For 11 crystals of space group I-42m we calculated the basal-plane lattice thermal conductivity at 300 K and lattice parameter c with PBEsol, using the unnamed code, and collected the results in the table below.

```
crystal     basal-plane lattice thermal conductivity at 300 K (W/(m K))    c (Å)
CdAg2SiTe4                                                          1.4  12.4621
InAgHg2Te4                                                          1.6  12.8926
GaCd2AgSe4                                                          2.4  11.6239
InCd2AgSe4                                                          2.8  12.0017
TlCd2AgSe4                                                          2.8  12.1382
Cu2HgSnS4                                                           2.9  10.8829
Cu3SbSe4                                                            5.2  11.1835
MgCu2GeTe4                                                          5.8  11.8442
CdCu2GeTe4                                                          6.0  11.9049
Cu3SbS4                                                             7.7  10.6343
Ga4SbAsP2                                                          25.8  11.3238
```

The highest basal-plane lattice thermal conductivity at 300 K here is that of Ga4SbAsP2, 25.8 W/(m K), and the lowest is that of CdAg2SiTe4, 1.4 W/(m K). As a rule, the basal-plane lattice thermal conductivity at 300 K is lower where the lattice parameter c is larger. This is a tendency, not a strict law. CdCu2GeTe4 and Cu2HgSnS4 go against this tendency. CdCu2GeTe4 has the larger lattice parameter c of the two (11.9049 Å against 10.8829 Å), yet its basal-plane lattice thermal conductivity at 300 K (6.0 W/(m K)) is higher than that of Cu2HgSnS4 (2.9 W/(m K)). If you separate the 3 crystals that contain antimony from the others, their mean basal-plane lattice thermal conductivity at 300 K is 12.9 W/(m K), against 3.2 W/(m K) for the remainder.